# Maximum atomic spin moments for a set of crystals that contain titanium

Calculated maximum atomic spin moments are given for 10 crystals that contain titanium, using PBEsol as implemented in FLEUR. No calculation enters the mean atomic mass, which is fixed by the formula.

```
crystal,structure,max. spin moment of an atom (μB),mean atomic mass (u)
SrCaTiRuO6,Pmmm,0.000,37
HfTi2N3,R32,0.000,53
Zr2TiTaO8,C2/m,0.561,45
Ti4FeCuIr2,R-3m,0.860,87
TiBr2,fluorite,1.480,69
TiCl2,fluorite,1.483,40
TiF2,fluorite,1.573,29
TiCrWN3,P-3m1,1.912,54
Ti2NbVCr2N6,P-3m1,2.131,36
TiMnCo4Sn2,P4/mmm,3.244,72
```

The tabulated values show no consistent link between mean atomic mass and maximum atomic spin moment. Replacing one element by its heavier group neighbour lowers maximum atomic spin moment each time: TiF2 1.573 μB, TiCl2 1.483 μB, TiBr2 1.480 μB.